Calculated isotopically pure lattice thermal conductivity at 300 K and Young's modulus for crystals of three elements

We calculated the isotopically pure lattice thermal conductivity at 300 K and Young's modulus of 10 crystals of three elements with PBEsol, using Quantum ESPRESSO 7.5. The table shows the results.

```
crystal  structure  lattice thermal conductivity at 300 K, single isotopes (W/(m K))  Young's modulus (GPa)
B4PN3        P-43m                                                               156                 611.48
B2PN        Pmc2_1                                                               157                 498.35
B4As3N       P-43m                                                               107                 344.18
GaAlN2        P3m1                                                               182                 283.07
ScAl2N3      I-4m2                                                                89                 184.85
ScAlN2        P3m1                                                                69                 165.98
Al2AsP       P-4m2                                                                52                 108.71
YScN2        P-4m2                                                                42                  97.38
CaClF       P4/nmm                                                                 3                  76.27
BeSO4          I-4                                                                15                  73.90
```

Crystals with a higher Young's modulus mostly have a higher isotopically pure lattice thermal conductivity at 300 K as well. B4PN3 goes against this tendency: its Young's modulus is higher than that of GaAlN2 (611.48 GPa against 283.07 GPa), yet its isotopically pure lattice thermal conductivity at 300 K is lower (156 W/(m K) against 182 W/(m K)). The isotopically pure lattice thermal conductivity at 300 K of GaAlN2, 182 W/(m K), is the highest value in the table, and that of CaClF, 3 W/(m K), is the lowest. The 7 crystals that contain nitrogen have a mean isotopically pure lattice thermal conductivity at 300 K of 115 W/(m K), while the others have one of 23 W/(m K).